Below are 11 crystals that contain silicon. Their Fermi velocity and density of states near the Fermi level come from PBE calculations run in PySCF. Before these calculations, the structures had been relaxed with PBEsol. The mean atomic mass needs no calculation of the crystal. It is fixed by the chemical formula.

```
crystal,structure,mean Fermi velocity (×10⁵ m/s),mean atomic mass (u),DOS within 0.2 eV of the Fermi level (states/eV per atom)
NiSi,Pmmn,5.761,43,0.3
NiPdSi2,P4mm,6.402,55,0.3
SiC,WC type,10.870,20,0.3
SiGe,I-4m2,13.282,50,0.4
TaNbSi,P3m1,5.373,101,0.5
MnCoRuSi,F-43m,1.757,61,0.5
HgSiBi2,P3m1,4.718,162,0.5
Sc2SiGe,Amm2,4.387,48,0.5
Sc2ZnSi,P4/mmm,2.891,46,0.7
CoSi,rock salt,4.235,44,0.8
MoSi2,fluorite,4.304,51,0.8
```

No crystal here has a Fermi velocity above that of SiGe, which is 13.282 ×10⁵ m/s, and none has one below that of MnCoRuSi, which is 1.757 ×10⁵ m/s. On the whole, the density of states near the Fermi level falls as the Fermi velocity rises: where the Fermi velocity is higher, the density of states near the Fermi level tends to be lower. Compare MoSi2 and MnCoRuSi: the Fermi velocity is 4.304 ×10⁵ m/s for MoSi2 and 1.757 ×10⁵ m/s for MnCoRuSi, while the density of states near the Fermi level is 0.8 states/eV per atom and 0.5 states/eV per atom. So here the higher Fermi velocity goes with the higher density of states near the Fermi level. The Fermi velocity is almost equal for Sc2SiGe (4.387 ×10⁵ m/s) and MoSi2 (4.304 ×10⁵ m/s), but the density of states near the Fermi level is 0.5 states/eV per atom for the first and 0.8 states/eV per atom for the second.